For 14 films that contain tungsten we computed the work function and density of states near the Fermi level at the LDA level in SIESTA 5.4.2. The results are given in the following table. Before these calculations, all structures were relaxed with PBEsol.

| crystal | crystal structure | film | work function (eV) | DOS within 0.2 eV of the Fermi level (states/eV per atom) |
|---|---|---|---|---|
| WSi2(101) | I4/mmm | 14.8 Å | 5.1 | 0.37 |
| WP2(110) | C2/m | 5.8 Å | 5.0 | 0.52 |
| NbWGe4(110) | C2/m | 12.4 Å | 4.9 | 0.49 |
| WMo2Si6(001) | Immm | 19.2 Å | 4.8 | 0.33 |
| WMo(010) | Cmmm | 8.9 Å | 4.7 | 0.87 |
| Ta2WMo2(010) | Fmmm | 9.1 Å | 4.6 | 0.80 |
| W3Si5Ge(010) | Fmm2 | 20.5 Å | 4.5 | 0.36 |
| TiW6(110) | C2/m | 13.0 Å | 4.3 | 0.72 |
| W2B(101) | I4/mcm | 5.4 Å | 4.3 | 0.74 |
| W4Mo(100) | C2/m | 19.3 Å | 4.1 | 0.64 |
| TiW2(0001) | CdI2 type | 11.0 Å | 3.8 | 1.13 |
| Ta2W(100) | Fmmm | 9.7 Å | 3.6 | 1.24 |
| ZrWC2(11-20) | P-6m2 | 7.7 Å | 3.6 | 0.67 |
| Ti2Ta3W5(100) | – | 8 Å, Ti at the surface | 3.2 | 1.18 |

The density of states near the Fermi level is highest for Ta2W(100) (1.24 states/eV per atom) and lowest for WMo2Si6(001) (0.33 states/eV per atom). On the whole, the work function goes down as the density of states near the Fermi level goes up: where the density of states near the Fermi level is higher, the work function is mostly smaller. One exception is WMo(010) compared with W4Mo(100): WMo(010) has the higher density of states near the Fermi level of the two (0.87 states/eV per atom against 0.64 states/eV per atom), yet its work function is larger (4.7 eV against 4.1 eV).